Computed substitution energy and maximum gap near the Fermi level for a set of point defects in crystals that contain hafnium

This table gives substitution energy and maximum gap near the Fermi level for 10 point defects in crystals that contain hafnium. The values are not measured. They were calculated with PBE+D3(BJ), using GPAW.

```
crystal     crystal structure                                                                 defect  substitution energy (eV)  max. gap near the Fermi level (eV)
HfSe2               CdI2 type  Cl-doped, −0.75% biaxial strain in the (0001) plane, cell of 27 atoms                      -0.7                               0.334
Hf3SeS5                  P3m1                                             Zr-doped, cell of 36 atoms                       0.0                               0.418
HfS2                CdI2 type                                             Zr-doped, cell of 27 atoms                       0.0                               0.822
ZrHfSnS6                 P3m1                                             La-doped, cell of 36 atoms                       1.3                               0.672
HfSn4Se3S7                 Cm                                             As-doped, cell of 30 atoms                       1.6                               0.317
HfSnO4                  P-3m1                                             Cl-doped, cell of 24 atoms                       2.1                               1.962
Hf2Se3S                 P-3m1                                              P-doped, cell of 36 atoms                       2.4                               0.216
ZrHfSeS3                   Pm                                              P-doped, cell of 24 atoms                       2.6                               0.387
HfSeS                    P3m1                                             Sb-doped, cell of 27 atoms                       4.2                               0.681
ZrHfS4                   P2/m                                             Bi-doped, cell of 24 atoms                       4.8                               0.859
```

Knowing the maximum gap near the Fermi level of a crystal in this table does not tell us much about its substitution energy.

Each defect is neutral, and its energy is counted relative to the pure elements, which supply or take up the exchanged atoms.